### Calculated values of lattice parameter a and Fermi velocity across crystals of space group P4/mmm that contain indium

What follows is a table of lattice parameter a and Fermi velocity for 6 crystals of space group P4/mmm that contain indium, computed with the unnamed code at the HSE06 level. The mean atomic mass in the table is not a result of the calculations but follows directly from the chemical formula.

```
crystal  a (Å)  mean Fermi velocity (×10⁵ m/s)  mean atomic mass (u)
Ti3In    3.208                             3.9                    65
InMo3    3.314                             4.2                   101
Ti2InW   3.288                             4.6                    99
In2Cu    4.537                            13.0                    98
InCu2Au  4.172                            13.2                   110
InAg2Au  4.136                            14.3                   132
```

- The Fermi velocities and lattice parameters a in the table broadly rise together, so that a crystal with a higher Fermi velocity usually also has a larger lattice parameter a.
- Set against In2Cu, InAg2Au breaks the pattern: with 14.3 ×10⁵ m/s its Fermi velocity is higher than the 13.0 ×10⁵ m/s of In2Cu, but with 4.136 Å its lattice parameter a is smaller than the 4.537 Å of In2Cu.
- The lattice parameter a ranges from 3.208 Å for Ti3In up to 4.537 Å for In2Cu.